For each of 10 crystals of space group P2_1, the Debye temperature, bulk modulus and lattice parameter c were calculated using PBEsol as implemented in the unnamed plane-wave code, and the results are collected in the following table.

```json
[
  {"crystal": "ZnH4SN2", "elastic Debye temperature (K)": 386.26, "bulk modulus (GPa)": 28.8, "c (Å)": 7.0737},
  {"crystal": "Mg2SiSnN4", "elastic Debye temperature (K)": 613.79, "bulk modulus (GPa)": 147.3, "c (Å)": 6.7232},
  {"crystal": "Ru2TeSe3", "elastic Debye temperature (K)": 415.91, "bulk modulus (GPa)": 150.0, "c (Å)": 6.0442},
  {"crystal": "LaTaO4", "elastic Debye temperature (K)": 391.42, "bulk modulus (GPa)": 162.5, "c (Å)": 5.4649},
  {"crystal": "YTaO4", "elastic Debye temperature (K)": 485.02, "bulk modulus (GPa)": 166.4, "c (Å)": 5.3370},
  {"crystal": "LuTaO4", "elastic Debye temperature (K)": 443.23, "bulk modulus (GPa)": 179.7, "c (Å)": 5.3081},
  {"crystal": "ScTaO4", "elastic Debye temperature (K)": 549.63, "bulk modulus (GPa)": 203.0, "c (Å)": 5.1962},
  {"crystal": "Ru2SiGe", "elastic Debye temperature (K)": 456.88, "bulk modulus (GPa)": 211.7, "c (Å)": 4.7688},
  {"crystal": "NbAlO4", "elastic Debye temperature (K)": 712.96, "bulk modulus (GPa)": 224.8, "c (Å)": 5.1194},
  {"crystal": "Re2SiGe", "elastic Debye temperature (K)": 358.96, "bulk modulus (GPa)": 250.4, "c (Å)": 4.8260}
]
```

The values of bulk modulus span the interval between 28.8 GPa, for ZnH4SN2, and 250.4 GPa, for Re2SiGe. Crystals with a larger lattice parameter c generally have a lower bulk modulus, although the trend is not without exceptions. NbAlO4 and Ru2SiGe depart from this trend: NbAlO4 has the larger lattice parameter c (5.1194 Å against 4.7688 Å), yet its bulk modulus is higher (224.8 GPa against 211.7 GPa). In the series ScTaO4 203.0 GPa, YTaO4 166.4 GPa, LaTaO4 162.5 GPa, only one element is replaced by the next heavier member of its group, and the bulk modulus diminishes with every substitution.